Computed effective electron mass, lattice parameter a, minimum direct gap and effective hole mass of crystals of space group P3m1 that contain sulfur

The following data cover 11 crystals of space group P3m1 that contain sulfur. For each, the table gives the effective electron mass, lattice parameter a, minimum direct gap and effective hole mass, calculated with PBEsol in VASP 6.6.1. The calculations say nothing about whether each of these crystals can actually be made, and some of them exist only on paper.

<table>
<tr><th>crystal</th><th>electron mass (mₑ)</th><th>a (Å)</th><th>minimum direct gap (eV)</th><th>hole mass (mₑ)</th></tr>
<tr><td>Pb6TeS5</td><td>0.274</td><td>5.0788</td><td>0.667</td><td>0.317</td></tr>
<tr><td>ZnS</td><td>0.170</td><td>3.7874</td><td>2.106</td><td>0.377</td></tr>
<tr><td>Mg2Cd4SeS5</td><td>0.145</td><td>4.1130</td><td>0.927</td><td>0.378</td></tr>
<tr><td>Mg7CdTe2S6</td><td>0.253</td><td>4.1465</td><td>0.696</td><td>0.459</td></tr>
<tr><td>CaZn3SeS3</td><td>0.169</td><td>3.9435</td><td>1.667</td><td>0.463</td></tr>
<tr><td>MgBeCd2S4</td><td>0.210</td><td>3.9091</td><td>1.696</td><td>0.501</td></tr>
<tr><td>Mg6Te2Se3S</td><td>0.206</td><td>4.2967</td><td>1.504</td><td>0.512</td></tr>
<tr><td>MgCdSnS3</td><td>0.271</td><td>3.8554</td><td>1.091</td><td>0.526</td></tr>
<tr><td>Mg2Zn3CdS6</td><td>0.195</td><td>3.9055</td><td>1.742</td><td>0.584</td></tr>
<tr><td>HgPb3S4</td><td>0.195</td><td>4.1897</td><td>0.923</td><td>0.637</td></tr>
<tr><td>HgPb2S3</td><td>0.121</td><td>4.1746</td><td>0.426</td><td>0.801</td></tr>
</table>

Of the crystals listed, Pb6TeS5 has the largest lattice parameter a, at 5.0788 Å, and ZnS has the smallest lattice parameter a, at 3.7874 Å. The lattice parameter a and the minimum direct gap tend to run in opposite directions here. Where the lattice parameter a is larger, the minimum direct gap is mostly smaller. Mg6Te2Se3S and Mg7CdTe2S6 show an exception. The lattice parameter a is larger for Mg6Te2Se3S (4.2967 Å, against 4.1465 Å for Mg7CdTe2S6), yet the minimum direct gap of Mg6Te2Se3S is larger: 1.504 eV against 0.696 eV. Another case that does not follow the tendency involves CaZn3SeS3 and MgCdSnS3. With 3.9435 Å, the lattice parameter a of CaZn3SeS3 is larger than the 3.8554 Å of MgCdSnS3, while the minimum direct gap of CaZn3SeS3 is larger, 1.667 eV against 1.091 eV.